## Crystals that contain boron: band gap and formation energy

Using CP2K at the PBE level, we obtain the band gap and formation energy for 9 crystals that contain boron. The table below summarizes them. We derive the mean atomic mass from the formula alone, not from the calculations.

\begin{tabular}{lrrr}
\hline
crystal & mean atomic mass (u) & band gap (eV) & formation energy (eV/atom) \\
\hline
NiB (Cmcm) & 35 & 0.00 & -0.2325 \\
TaW3Mo2B2P2 (Pm) & 101 & 0.00 & -0.2854 \\
B2PN (Ima2) & 17 & 0.39 & -0.3094 \\
AlInB2N4 (P3m1) & 27 & 0.63 & -0.3468 \\
ZrCo3B2 (P6/mmm) & 48 & 0.00 & -0.5696 \\
HfCo3B2 (P6/mmm) & 63 & 0.00 & -0.5890 \\
ScGa2BN4 (Pm) & 31 & 2.22 & -0.7169 \\
Ba3Sn2B6O16 (P-1) & 36 & 2.75 & -2.3374 \\
TaNbB2O8 (I-4m2) & 35 & 2.94 & -2.6212 \\
\hline
\end{tabular}

A higher formation energy tends to go with a smaller band gap in this table. Compare B2PN with HfCo3B2. The formation energy of B2PN is higher (-0.3094 eV/atom against -0.5890 eV/atom), while its band gap is larger (0.39 eV against 0.00 eV).